# Overview of distance to the site's neighbours, change in volume per atom and substitution energy in cadmium-doped crystals that contain arsenic

For 9 cadmium-doped crystals that contain arsenic, the table gives the distance to the site's neighbours, change in volume per atom and substitution energy calculated with r2SCAN in VASP.

```
crystal       crystal structure                      defect  mean distance to neighbours (Å)  change in volume (%)  substitution energy (eV)
Al2In3Sb3As2                R3m  Cd-doped, cell of 30 atoms                             2.77                  0.31                     0.177
Al3InSb3As                  R3m  Cd-doped, cell of 32 atoms                             2.76                 -0.54                     0.466
ZnGeAs2                   I-42d  Cd-doped, cell of 32 atoms                             2.59                  1.56                     0.485
ZnSiAs2                   I-42d  Cd-doped, cell of 32 atoms                             2.58                  1.47                     0.490
Li2Mg2BiAs                P-4m2  Cd-doped, cell of 24 atoms                             3.06                  0.58                     0.766
SrAgAs                 P6_3/mmc  Cd-doped, cell of 24 atoms                             2.66                  1.15                     0.864
GaB2As3                    P3m1  Cd-doped, cell of 48 atoms                             2.47                  2.81                     1.085
Al3As2P                      Cm  Cd-doped, cell of 36 atoms                             2.57                  1.15                     1.952
Y4As2S3                   P-6m2  Cd-doped, cell of 27 atoms                             2.71                 -0.40                     4.708
```

With 3.06 Å, Cd-doped Li2Mg2BiAs has the largest distance to the site's neighbours listed, while Cd-doped GaB2As3 has the smallest at 2.47 Å. As a rule, a larger distance to the site's neighbours goes with a smaller change in volume per atom in this table, though not in every case. Not every pair follows this. For Cd-doped ZnGeAs2, the distance to the site's neighbours is larger than for Cd-doped Al3As2P (2.59 Å against 2.57 Å), but the change in volume per atom is larger (1.56 % against 1.15 %).

The defects are neutral, and their energies are for atoms exchanged with the pure elements.